### Calculated work function and density of states near the Fermi level for films that contain nitrogen

Values of work function and density of states near the Fermi level for 10 films that contain nitrogen follow. They were calculated with vdW-DF-cx in SIESTA. All calculations used structures relaxed earlier with PBEsol.

| crystal | crystal structure | film | work function (eV) | DOS within 0.2 eV of the Fermi level (states/eV per atom) |
|---|---|---|---|---|
| GaBSbN(11-20) | P3m1 | 5.2 Å | 4.54 | 0.142 |
| HfWN2(11-20) | P-6m2 | 5.8 Å | 3.83 | 0.667 |
| TiNbCN(11-20) | P3m1 | 7.4 Å | 3.47 | 0.540 |
| Zr2HfN3(10-10) | P-3m1 | 11.1 Å | 3.41 | 0.355 |
| Nb4CrN5(110) | I4/mmm | 8.6 Å | 3.16 | 0.459 |
| Ti4CN(100) | I-4m2 | 6.2 Å | 3.13 | 0.723 |
| ZrTiN2(11-20) | P-6m2 | 7.6 Å | 3.09 | 0.549 |
| HfTiCN(11-20) | R3m | 9.4 Å | 3.07 | 0.388 |
| TiTa2N3(001) | I4/mmm | 6.5 Å | 2.59 | 0.662 |
| ZrHfN2(001) | I4_1/amd | 4.5 Å | 2.10 | 0.464 |

Here the work function says little about the density of states near the Fermi level. Mean density of states near the Fermi level: 0.572 states/eV per atom for the 5 crystals that contain titanium, 0.417 states/eV per atom for the rest. Although Nb4CrN5(110) and Ti4CN(100) have almost equal work function (3.16 eV, 3.13 eV), the density of states near the Fermi level is 0.459 states/eV per atom for Nb4CrN5(110) and 0.723 states/eV per atom for Ti4CN(100). Of all entries, Ti4CN(100) has the highest density of states near the Fermi level and GaBSbN(11-20) the lowest density of states near the Fermi level, at 0.723 states/eV per atom and 0.142 states/eV per atom.